Calculations with optB88-vdW in CP2K 2026.2 were carried out for 12 crystals of the CsCl type, and the resulting shear modulus and mean nearest-neighbour distance are tabulated below.

| crystal | shear modulus (GPa) | mean nearest-neighbour distance (Å) |
|---|---|---|
| WMo | 133 | 2.745 |
| TiRu | 106 | 2.665 |
| HfRu | 97 | 2.802 |
| HfZn | 45 | 2.861 |
| ScPt | 43 | 2.852 |
| TaNb | 42 | 2.865 |
| ScAg | 31 | 2.973 |
| YAg | 29 | 3.147 |
| YCd | 27 | 3.244 |
| YIn | 20 | 3.256 |
| CdAg | 14 | 2.953 |
| LaAg | 14 | 3.325 |

- The shear modulus mostly decreases as the mean nearest-neighbour distance increases.
- This does not hold for YCd and CdAg. The mean nearest-neighbour distance of YCd is larger, 3.244 Å against 2.953 Å, while its shear modulus is higher, 27 GPa against 14 GPa.
- The mean nearest-neighbour distance ranges from 2.665 Å for TiRu to 3.325 Å for LaAg.
- Replacing one element by the next in its group gives the series ScAg 2.973 Å, YAg 3.147 Å, LaAg 3.325 Å. The mean nearest-neighbour distance increases throughout.